The table lists 7 films that contain iron together with their density of states near the Fermi level and maximum atomic spin moment. All values were calculated with LDA in GPAW. Before these calculations, each structure had been relaxed with PBE.

```json
[
  {"crystal": "Fe3CoB2(110)", "crystal structure": "Fmm2", "film": "3.6 Å", "DOS within 0.2 eV of the Fermi level (states/eV per atom)": 1.0, "max. spin moment of an atom (μB)": 2.4},
  {"crystal": "FeW3(111)", "crystal structure": "–", "film": "7 Å, Fe at the surface", "DOS within 0.2 eV of the Fermi level (states/eV per atom)": 1.1, "max. spin moment of an atom (μB)": 2.1},
  {"crystal": "FeCu3(110)", "crystal structure": "P4/mmm", "film": "3.6 Å", "DOS within 0.2 eV of the Fermi level (states/eV per atom)": 0.5, "max. spin moment of an atom (μB)": 2.7},
  {"crystal": "KFeSe2(001)", "crystal structure": "C2/c", "film": "5.2 Å", "DOS within 0.2 eV of the Fermi level (states/eV per atom)": 0.8, "max. spin moment of an atom (μB)": 2.3},
  {"crystal": "FeCoPt(0001)", "crystal structure": "–", "film": "12 Å, Pt at the surface", "DOS within 0.2 eV of the Fermi level (states/eV per atom)": 0.9, "max. spin moment of an atom (μB)": 2.6},
  {"crystal": "Fe3Si2Ge(10-10)", "crystal structure": "–", "film": "7 Å, Ge at the surface", "DOS within 0.2 eV of the Fermi level (states/eV per atom)": 1.1, "max. spin moment of an atom (μB)": 1.0},
  {"crystal": "FeCoPd(0001)", "crystal structure": "–", "film": "12 Å, Pd at the surface", "DOS within 0.2 eV of the Fermi level (states/eV per atom)": 0.9, "max. spin moment of an atom (μB)": 2.6}
]
```

Compare the columns for maximum atomic spin moment and density of states near the Fermi level. Where the maximum atomic spin moment is larger, the density of states near the Fermi level is mostly lower. The tendency does not hold everywhere. Take FeCoPt(0001) and KFeSe2(001). The maximum atomic spin moment of FeCoPt(0001) is 2.6 μB and that of KFeSe2(001) is 2.3 μB, so FeCoPt(0001) has the larger maximum atomic spin moment. Even so, the density of states near the Fermi level of FeCoPt(0001) is higher than that of KFeSe2(001), 0.9 states/eV per atom compared with 0.8 states/eV per atom.